### Crystals of space group P4/nmm and their volume per atom, elastic constant C13, minimum optical phonon frequency and Poisson's ratio

Below are 7 crystals of space group P4/nmm with their volume per atom, elastic constant C13, minimum optical phonon frequency and Poisson's ratio. The values come from calculations with PET-OMAD-S, run in UPET.

```
crystal,volume per atom (Å³),C13 (GPa),min. optical phonon at Γ (cm⁻¹),Poisson's ratio
CsCdSb,35.26,12.08,38.4,0.237
TaVN,11.33,140.64,104.1,0.260
BaZnAsF,20.84,36.22,68.5,0.266
SrZnAsF,18.65,36.96,72.7,0.268
CaZnAsF,16.90,39.34,80.1,0.276
MgAlSi,17.77,51.68,147.5,0.356
KPbSb,38.33,14.94,51.7,0.407
```

The minimum optical phonon frequency is highest for MgAlSi (147.5 cm⁻¹) and lowest for CsCdSb (38.4 cm⁻¹). The elastic constant C13 and the minimum optical phonon frequency tend to rise together. A higher elastic constant C13 mostly goes with a higher minimum optical phonon frequency. One exception is TaVN. It has a higher elastic constant C13 than MgAlSi (140.64 GPa against 51.68 GPa), but a lower minimum optical phonon frequency (104.1 cm⁻¹ against 147.5 cm⁻¹). Consider CaZnAsF 80.1 cm⁻¹, SrZnAsF 72.7 cm⁻¹, BaZnAsF 68.5 cm⁻¹. One element goes down a group from each crystal to the next. The minimum optical phonon frequency falls every time.